Table of mean nearest-neighbour distance and formation energy for crystals that contain indium

The table below lists the mean nearest-neighbour distance and formation energy of 13 crystals that contain indium, calculated with PBE in VASP. Note on the columns: the mean atomic mass is obtained from the formula, not from the calculations.

| crystal | structure | mean nearest-neighbour distance (Å) | formation energy (eV/atom) | mean atomic mass (u) |
|---|---|---|---|---|
| Ga3In3As4P2 | C222 | 2.51 | -0.28 | 76.27 |
| Ga2In3Sb4N | R3m | 2.56 | 0.07 | 98.50 |
| Al2InSb3 | Imm2 | 2.72 | -0.15 | 89.01 |
| In2SbN | Pmn2_1 | 2.36 | 0.18 | 91.35 |
| InBC | P-6m2 | 2.05 | 0.42 | 45.88 |
| AlIn5As3N3 | Cm | 2.23 | -0.07 | 72.32 |
| AlGaIn4Sb6 | P3m1 | 2.78 | -0.12 | 107.21 |
| In4AsP3 | P-43m | 2.60 | -0.23 | 78.39 |
| CaZrIn10Rh2 | Pmmm | 2.89 | -0.32 | 106.09 |
| In2AsN | Pmn2_1 | 2.31 | 0.10 | 79.64 |
| Al2Ga2InAs4P | Cm | 2.47 | -0.38 | 63.89 |
| InCo4P | P-6m2 | 2.38 | 0.15 | 63.59 |
| ScAlGaInN4 | P1 | 1.98 | -0.80 | 39.06 |

In general, the larger the mean nearest-neighbour distance, the higher the mean atomic mass, although the trend is not strict. The trend does not hold for every pair. Ga3In3As4P2 has the larger mean nearest-neighbour distance (2.51 Å against 2.36 Å), yet its mean atomic mass is lower than that of In2SbN (76.27 u against 91.35 u). At one end of the mean nearest-neighbour distance range stands CaZrIn10Rh2 with 2.89 Å. At the other end stands ScAlGaInN4 with 1.98 Å. Compare In2SbN and InCo4P. Their mean nearest-neighbour distances are close (2.36 Å and 2.38 Å), while their mean atomic masses are not (91.35 u and 63.59 u).